Computed maximum atomic spin moment and distance to the site's neighbours of antimony-doped crystals that contain selenium

For 13 antimony-doped crystals that contain selenium, maximum atomic spin moment and distance to the site's neighbours were calculated with r2SCAN in the unnamed plane-wave code and are tabulated below.

```
crystal      crystal structure                             defect  max. spin moment of an atom (μB)  mean distance to neighbours (Å)
KNaSe             half-Heusler         Sb-doped, cell of 24 atoms                             0.456                             3.32
Sr5TeSe4                  I4/m         Sb-doped, cell of 40 atoms                             0.521                             3.30
MnBi2Se4                  C2/m         Sb-doped, cell of 28 atoms                             4.419                             3.14
MgZn6Te2Se5                R3m         Sb-doped, cell of 42 atoms                             0.356                             2.99
Zn4CdTe4Se                Imm2         Sb-doped, cell of 50 atoms                             0.336                             2.98
MgCd2Se3                Cmc2_1         Sb-doped, cell of 24 atoms                             0.298                             2.89
MgSe                 rock salt         Sb-doped, cell of 54 atoms                             0.322                             2.86
Cd5HgSe5S                   R3         Sb-doped, cell of 48 atoms                             0.312                             2.80
GeSn2Se5S                    –  Sb-doped, sheet, cell of 27 atoms                             0.091                             2.69
ZnCu2SiSe4              Pmn2_1         Sb-doped, cell of 32 atoms                             0.126                             2.66
Ga2TeSe2                I4_1md         Sb-doped, cell of 30 atoms                             0.378                             2.63
Al4SeC2S                   I-4         Sb-doped, cell of 64 atoms                             0.250                             2.58
Ag3SeNO3                   R3c         Sb-doped, cell of 32 atoms                             0.104                             1.92
```

The maximum atomic spin moment ranges from 0.091 μB for Sb-doped GeSn2Se5S to 4.419 μB for Sb-doped MnBi2Se4. Maximum atomic spin moment and distance to the site's neighbours tend to increase together across the table. An exception is Sb-doped Ga2TeSe2: its maximum atomic spin moment is larger than that of Sb-doped MgCd2Se3 (0.378 μB against 0.298 μB), yet its distance to the site's neighbours is smaller (2.63 Å against 2.89 Å).